# Calculated mean nearest-neighbour distance, ionisation energy and band gap for films that contain lutetium

Using VASP with PBE, mean nearest-neighbour distance, ionisation energy and band gap were calculated for 15 films that contain lutetium. The table gives the results.

```
crystal             crystal structure                    film  mean nearest-neighbour distance (Å)  ionisation energy (eV)  band gap (eV)
LuF3(10-10)                     P-3m1                  13.4 Å                                2.159                    8.96           6.95
Lu2Si2O7(110)                    C2/m                  10.6 Å                                1.737                    6.63           4.16
LuAlO3(11-20)                     R3c                   5.2 Å                                1.923                    6.06           3.35
LaLuS3(100)                    P2_1/m                   6.9 Å                                2.640                    5.44           2.28
LaLuO3(001)                      Pnma                  11.6 Å                                2.212                    5.00           3.10
Na2LaLuS4(010)                   C2/m                   6.1 Å                                2.699                    4.49           1.87
LaLu2YO6(11-20)                     –   8 Å, Y at the surface                                2.156                    4.43           2.61
La2LuYO6(11-20)                  P3m1                   7.6 Å                                2.222                    4.17           2.77
La3LuO6(11-20)                   P3m1                   7.7 Å                                2.243                    4.10           2.77
Lu2YSc3In3N9(010)                   –  7 Å, Lu at the surface                                2.281                    4.04           1.17
RbLuSe2(11-20)                   R-3m                   6.2 Å                                2.909                    4.03           1.50
LuNbO4(001)                      P2_1                   5.3 Å                                2.015                    3.87           2.36
CsLuS2(11-20)                    R-3m                   6.0 Å                                2.842                    3.80           1.76
Lu2Sc4Al3N9(10-10)                  –  8 Å, Lu at the surface                                2.034                    3.42           0.49
LuN(001)                    rock salt                  11.9 Å                                2.311                    3.32           0.25
```

The ionisation energy ranges from 3.32 eV for LuN(001) to 8.96 eV for LuF3(10-10). Crystals with a higher ionisation energy mostly have a larger band gap as well, though not in every case. Not every pair fits. LaLuS3(100) has 5.44 eV for the ionisation energy and La2LuYO6(11-20) has 4.17 eV, but the band gap of LaLuS3(100) (2.28 eV) is smaller than that of La2LuYO6(11-20) (2.77 eV). Mean ionisation energy: 3.59 eV for the 3 crystals that contain nitrogen, 5.08 eV for all others.